For 15 crystals of space group R-3m, the effective electron mass and band gap were calculated with LDA. The calculations were run in Quantum ESPRESSO 7.5, and the results are collected in the table below. Before these calculations, all structures were relaxed with PBEsol. Mean atomic masses are taken from the formula of each crystal.

| crystal | mean atomic mass (u) | electron mass (mₑ) | band gap (eV) |
|---|---|---|---|
| Li9PN2 | 10.1 | 0.36 | 1.0 |
| Li4NCl | 12.9 | 0.42 | 1.7 |
| LiAg3H4F8 | 30.4 | 0.60 | 1.6 |
| SrCN2 | 31.9 | 0.58 | 2.9 |
| CuScO2 | 35.1 | 0.65 | 2.2 |
| ScGaN2 | 35.7 | 0.49 | 1.3 |
| CsNaH2 | 39.5 | 0.49 | 1.9 |
| Ca6As3P | 49.6 | 0.57 | 0.8 |
| YScIn2N4 | 52.4 | 0.36 | 1.0 |
| NaTlO2 | 64.8 | 0.22 | 0.6 |
| NaLaSe2 | 80.0 | 0.55 | 2.0 |
| KLaSe2 | 84.0 | 0.59 | 2.1 |
| RbLaSe2 | 95.6 | 0.59 | 2.1 |
| CdPbS2 | 95.9 | 0.22 | 0.7 |
| Ba2IN | 103.9 | 0.52 | 1.0 |

With effective electron masses of 0.58 mₑ and 0.57 mₑ, SrCN2 and Ca6As3P are close in effective electron mass. In band gap they are far apart, at 2.9 eV and 0.8 eV. A larger effective electron mass usually goes together with a larger band gap in this table. The tendency does not hold for Ca6As3P and Li4NCl: Ca6As3P has the larger effective electron mass, 0.57 mₑ against 0.42 mₑ, but a smaller band gap, 0.8 eV against 1.7 eV. LiAg3H4F8 and SrCN2 form a second exception. LiAg3H4F8 has the larger effective electron mass of the two, at 0.60 mₑ against 0.58 mₑ. Its band gap, however, is smaller than that of SrCN2, at 1.6 eV against 2.9 eV.